# Crystals of space group R-3m: Debye temperature, bulk modulus and density

Below you'll find Debye temperature, bulk modulus and density for 9 crystals of space group R-3m. These are calculated values. I used UPET with PET-OMAD-S.

```
crystal  elastic Debye temperature (K)  bulk modulus (GPa)  density (g/cm³)
CsBiTe2                         133.43               22.85             6.22
NaHF2                           336.16               31.21             2.12
Ga13Ge2                         223.15               42.72             4.99
ScAlBi2                         187.16               57.30             7.84
InCuO2                          319.16              132.16             6.40
YOF                             483.56              137.08             5.32
CuRu                            392.97              224.72            10.83
Zr2HfB6                         775.88              226.65             7.88
TiMo2B6                         831.64              248.61             6.58
```

The Debye temperature ranges from 133.43 K for CsBiTe2 to 831.64 K for TiMo2B6. There is a rough trend. A higher Debye temperature mostly comes with a higher bulk modulus. Compare NaHF2 with ScAlBi2. NaHF2 has a higher Debye temperature (336.16 K against 187.16 K). Its bulk modulus, though, is lower: 31.21 GPa against 57.30 GPa.